This table contains calculated values of ionisation energy, electron affinity and minimum direct gap for 8 films with (11-20) faces. The calculations used HSE06 and were carried out in Quantum ESPRESSO. Atomic positions and cell parameters were taken from a preceding r2SCAN relaxation.

```json
[
  {"crystal": "AlBN2(11-20)", "crystal structure": "P3m1", "film": "7.1 Å", "ionisation energy (eV)": 5.6, "electron affinity (eV)": 2.013, "minimum direct gap (eV)": 3.639},
  {"crystal": "SrZrO2(11-20)", "crystal structure": "R3m", "film": "5.5 Å", "ionisation energy (eV)": 2.7, "electron affinity (eV)": 2.425, "minimum direct gap (eV)": 0.298},
  {"crystal": "CaZn2P2(11-20)", "crystal structure": "P-3m1", "film": "8.0 Å", "ionisation energy (eV)": 4.6, "electron affinity (eV)": 2.552, "minimum direct gap (eV)": 2.041},
  {"crystal": "Al2O3(11-20)", "crystal structure": "R3m", "film": "7.5 Å", "ionisation energy (eV)": 7.8, "electron affinity (eV)": 2.805, "minimum direct gap (eV)": 5.085},
  {"crystal": "YH2Cl(11-20)", "crystal structure": "P6/mmm", "film": "3.8 Å", "ionisation energy (eV)": 6.9, "electron affinity (eV)": 2.813, "minimum direct gap (eV)": 4.040},
  {"crystal": "Al2PN(11-20)", "crystal structure": "P3m1", "film": "5.2 Å", "ionisation energy (eV)": 5.9, "electron affinity (eV)": 3.560, "minimum direct gap (eV)": 2.474},
  {"crystal": "B2PN(11-20)", "crystal structure": "R3m", "film": "8.7 Å", "ionisation energy (eV)": 5.4, "electron affinity (eV)": 4.151, "minimum direct gap (eV)": 2.018},
  {"crystal": "TiSi3C4(11-20)", "crystal structure": "P3m1", "film": "4.7 Å", "ionisation energy (eV)": 5.0, "electron affinity (eV)": 4.478, "minimum direct gap (eV)": 0.587}
]
```

Crystals with a larger minimum direct gap mostly have a higher ionisation energy as well. The tendency does not hold for AlBN2(11-20) compared with Al2PN(11-20). Although the minimum direct gap of AlBN2(11-20) is larger (3.639 eV against 2.474 eV), its ionisation energy, 5.6 eV, is lower than the 5.9 eV of Al2PN(11-20). The 3 crystals that contain aluminium have a mean minimum direct gap of 3.733 eV. The others have a mean of 1.797 eV.